Volume per atom and band gap for a set of crystals that contain lead

This table holds calculated values for 10 crystals that contain lead. It gives their volume per atom and band gap. PBEsol in the unnamed plane-wave code was used. The calculations do not give the mean atomic mass. The formula does.

| crystal | structure | volume per atom (Å³) | mean atomic mass (u) | band gap (eV) |
|---|---|---|---|---|
| PbTiO3 | R3m | 12.31 | 61 | 2.2 |
| PbSb2O6 | P-31m | 14.69 | 61 | 2.0 |
| PbTiO3 | P6_3/mmc | 12.46 | 61 | 1.9 |
| LaNbPb2S3O3 | Pmm2 | 25.16 | 79 | 1.6 |
| SiSn2PbO8 | P2 | 11.21 | 50 | 0.8 |
| Au8GePb3 | P-4m2 | 20.49 | 189 | 0.0 |
| TiNbPb2O6 | P4/mmm | 12.64 | 65 | 0.0 |
| FeCo2Pb | Heusler | 13.58 | 95 | 0.0 |
| La2SnPbO2 | P4mm | 23.09 | 106 | 0.0 |
| HgSnPb2Te4 | P4mm | 31.25 | 156 | 0.0 |

Crystals with a higher mean atomic mass mostly have a smaller band gap. The tendency does not hold for PbTiO3 (R3m) and SiSn2PbO8. The mean atomic mass of PbTiO3 (R3m) is higher (61 u, against 50 u for SiSn2PbO8). Its band gap is larger (2.2 eV, against 0.8 eV). Mean band gap of the 7 crystals that contain oxygen: 1.2 eV. Mean band gap of the others: 0.0 eV. Some of these crystals exist only on paper. Calculations of this kind do not show which ones can be made.